## Computed volume per atom and Fermi velocity for elemental crystals

Listed here are volume per atom and Fermi velocity for 9 elemental crystals. The values were obtained from calculations with rev-vdW-DF2 in Quantum ESPRESSO.

```
crystal  structure  volume per atom (Å³)  mean Fermi velocity (×10⁵ m/s)
Sb           Pm-3m                  29.9                          15.817
P            P-3m1                  19.2                           6.679
Sn          I4/mmm                  27.7                          14.814
As           Pm-3m                  20.2                          16.483
Cl          I4/mmm                  22.7                          11.210
In             fcc                  26.9                          13.730
Se           Pm-3m                  22.4                          15.949
In          I4/mmm                  27.0                          14.310
Br            Immm                  29.9                           6.856
```

No clear relation between the volume per atom and the Fermi velocity is seen in this table. Although the volume per atom is almost equal for Cl (22.7 Å³) and Se (22.4 Å³), the Fermi velocity differs clearly, at 11.210 ×10⁵ m/s against 15.949 ×10⁵ m/s. The Fermi velocity is highest for As and lowest for P, with values of 16.483 ×10⁵ m/s and 6.679 ×10⁵ m/s respectively.